Formation energy, effective electron mass and band gap of crystals of space group Pmc2_1

The table below lists the formation energy, effective electron mass and band gap of 6 crystals of space group Pmc2_1, calculated with PBE in GPAW 26.7.0. Only the mean atomic mass is taken directly from the formula rather than from the calculations.

```
crystal,formation energy (eV/atom),mean atomic mass (u),electron mass (mₑ),band gap (eV)
Al2SbAs,-0.303,62.66,0.1,0.88
MgZnSe2,-0.973,61.91,0.1,1.81
MgZnSnO4,-1.842,38.91,0.3,1.78
WSnO5,-1.764,54.65,0.8,1.64
TaNbCu2S6,-0.772,59.33,1.1,0.32
YNbO4,-3.040,40.97,3.0,2.89
```

For most of the crystals, a higher formation energy goes together with a smaller band gap. One departure from the trend involves Al2SbAs and TaNbCu2S6: Al2SbAs has the higher formation energy of the two (−0.303 eV/atom versus −0.772 eV/atom) but the larger band gap (0.88 eV versus 0.32 eV). The 3 crystals that contain oxygen have a mean band gap of 2.10 eV, compared with 1.00 eV for the remainder.

With PBE, calculated band gaps are typically lower than their measured counterparts.